This table holds calculated minimum optical phonon frequency and minimum direct gap for 6 crystals that contain calcium. I ran the calculations in VASP 6.6.1 at the LAK level. I did not calculate the mean atomic mass. It follows directly from the formula of each crystal.

```
crystal	structure	mean atomic mass (u)	min. optical phonon at Γ (cm⁻¹)	minimum direct gap (eV)
Ca2NF	P-3m1	28.3	-36.57	1.62
Ca2TiSnO6	Fm-3m	34.3	-232.52	3.70
CaCdO2	P4/mmm	46.1	143.45	1.90
Ca3SbAs	Pmm2	63.4	78.18	1.31
Ca2AuN	Heusler	72.8	-148.87	0.79
K2Ca2BiAs	P4mm	73.7	50.76	1.31
```

Sorting the crystals by mean atomic mass does not bring their minimum optical phonon frequency into any recognisable order. In mean atomic mass, Ca2AuN and K2Ca2BiAs are almost equal, at 72.8 u and 73.7 u. In minimum optical phonon frequency they are not, at −148.87 cm⁻¹ and 50.76 cm⁻¹.

I list imaginary phonon frequencies as negative numbers in this table. Wherever one appears, the structure is not stable in the form given.